### Calculated Young's modulus and density for crystals that contain oxygen

Below are the Young's modulus and density of 8 crystals that contain oxygen. Each value comes from a SevenNet-0 calculation carried out in SevenNet.

| crystal | Young's modulus (GPa) | density (g/cm³) |
|---|---|---|
| MgCdW2O8 (P2) | 120 | 7.0 |
| AlAgO2 (R-3m) | 138 | 6.1 |
| CaGeO3 (cubic perovskite) | 272 | 4.9 |
| ZnSnO3 (R32) | 112 | 6.5 |
| Mg4ZnCdO6 (C2/m) | 180 | 4.9 |
| NbTeO (Cmmm) | 58 | 7.0 |
| Sc2SiGeO7 (Cm) | 152 | 3.7 |
| Mg6Zn3CdO10 (Pm) | 172 | 5.0 |

Crystals with a higher density tend to have a lower Young's modulus. CaGeO3 and Sc2SiGeO7 provide a counterexample. The density of CaGeO3 is higher (4.9 g/cm³ against 3.7 g/cm³), but the Young's modulus of CaGeO3 is higher (272 GPa against 152 GPa).